For 10 crystals that contain silver, the band gap and effective hole mass were calculated with PBEsol, using VASP 6.6.1, and the results are collected in the following table. The calculations were performed on structures previously relaxed with PBE.

| crystal | structure | band gap (eV) | hole mass (mₑ) |
|---|---|---|---|
| Cs5AgSeS2 | Cm | 0.8 | 2.5 |
| AgBiP2Se6 | P2_1 | 1.7 | 2.3 |
| Cs5AgS3 | P-62m | 0.9 | 2.2 |
| Cs5AgSe2S | Cm | 0.8 | 2.2 |
| Li7AgO4 | R-3m | 2.1 | 2.1 |
| LiAgS | I4/mmm | 1.9 | 1.3 |
| Sr2GaAgO4 | P4/mmm | 1.4 | 1.3 |
| Li4Ag4S3O | Imm2 | 1.3 | 1.2 |
| Li2Ag2SO | Immm | 1.1 | 0.9 |
| Ag3I2Br | P-6m2 | 0.5 | 0.7 |

The largest effective hole mass in the table is found for Cs5AgSeS2, at 2.5 mₑ, and the smallest effective hole mass for Ag3I2Br, at 0.7 mₑ. If the crystals are sorted by effective hole mass, the values of band gap show no recognisable trend. The table may be divided into the 3 crystals that contain selenium and the others. The mean effective hole mass is 2.3 mₑ in the first group and 1.4 mₑ in the second.

With PBEsol, the calculated band gaps are usually smaller than the measured ones. It should be kept in mind that such calculations cannot establish whether every crystal listed can be made. Some are known only on paper.